## Effective electron mass, band gap and volume per atom of crystals that contain phosphorus from calculation

We calculated the effective electron mass, band gap and volume per atom of 12 crystals that contain phosphorus using PBEsol as implemented in VASP, and the results are collected in the following table.

\begin{tabular}{lrrrr}
\hline
crystal & structure & electron mass (mₑ) & band gap (eV) & volume per atom (Å³) \\
\hline
RuP2 & Pnnm & 0.658 & 0.5 & 14.282 \\
Li9PN2 & R-3m & 0.358 & 1.0 & 13.479 \\
Al4As3P & Pmm2 & 0.300 & 1.2 & 22.278 \\
IrP2 & P2\_1/c & 0.897 & 0.7 & 15.074 \\
Ba4BiPSe & I4mm & 0.093 & 0.3 & 41.866 \\
AlGaIn3As3P2 & Cm & 0.041 & 0.4 & 24.755 \\
YGaP2 & P3m1 & 0.110 & 0.7 & 25.108 \\
FeP4 & C2/c & 0.506 & 0.8 & 14.188 \\
Al8As7P & P3m1 & 0.298 & 1.6 & 22.588 \\
AlGa2As2P & P1 & 0.098 & 1.2 & 21.878 \\
AlGaSbP & Pm & 0.079 & 0.3 & 24.231 \\
FePI & Pmn2\_1 & 1.491 & 0.3 & 17.376 \\
\hline
\end{tabular}

The effective electron mass ranges from 0.041 mₑ for AlGaIn3As3P2 to 1.491 mₑ for FePI. In general, a larger effective electron mass goes along with a smaller volume per atom in this set. This trend does not hold for every pair, however. Of FePI and Li9PN2, FePI has the larger effective electron mass (1.491 mₑ against 0.358 mₑ), yet its volume per atom (17.376 Å³) is larger than that of Li9PN2 (13.479 Å³).